## Maximum zone-centre phonon frequency without LO shift and c-axis Drude plasma energy of crystals of space group I4/mmm

For 18 crystals of space group I4/mmm, the table gives maximum zone-centre phonon frequency without LO shift and c-axis Drude plasma energy. The values come from r2SCAN calculations run in the unnamed code.

```
crystal,"max. phonon at Γ, no LO shift (cm⁻¹)",c-axis Drude plasma energy (eV)
Hf2Cu,163.0,2.955
Au3Pd,164.8,7.245
Pt2W,178.2,1.976
Sn,198.8,11.115
Ta2CuIr,212.2,5.735
TaW2,213.2,6.141
Pd3Mo,221.9,2.907
CuPt2,227.6,5.649
NbW2,252.1,6.466
W2Mo,257.2,7.728
TiW2,265.2,4.391
Ta2AlRu,348.5,5.715
LiHf2,379.3,3.444
Ti2MoCN2,625.4,2.231
ZrV2C3,719.6,5.131
ZrH2,1328.9,3.767
Li2YB2C,1410.0,2.757
LaC2,1689.5,6.560
```

Of all entries, LaC2 has the highest maximum zone-centre phonon frequency without LO shift (1689.5 cm⁻¹) and Hf2Cu the lowest (163.0 cm⁻¹). Sorting the table by maximum zone-centre phonon frequency without LO shift leaves the c-axis Drude plasma energy without any clear pattern.